A table of band gaps for crystals that contain selenium

For 10 crystals that contain selenium, we calculated the band gaps using optB88-vdW as implemented in VASP 6.6.1, and the results are collected here. The geometries used here come from earlier relaxations with r2SCAN+rVV10. The mean atomic mass is set by the formula, not by the calculations.

```
crystal,structure,mean atomic mass (u),band gap (eV)
Hf2Te3Se,P3m1,136.46,0.000
Mo2Te3Se,P3m1,108.95,0.575
W2Te3Se,P3m1,138.24,0.714
Sn3Sb6Te11Se,Cm,122.35,0.277
BiSb3Te2Se4,Cm,114.53,0.414
Ga3BiTe2Se4,Cm,98.92,0.000
Ge2SeS,Pm,64.07,1.015
WMo3Te7Se,P3m1,120.32,0.535
Sn2Te3Se,P3m1,116.53,0.000
AgPbSeBr,P4/nmm,118.49,0.000
```

Here the mean atomic mass and the band gap appear largely unrelated. With almost equal mean atomic masses of 120.32 u and 118.49 u, WMo3Te7Se and AgPbSeBr still differ clearly in band gap: 0.535 eV against 0.000 eV.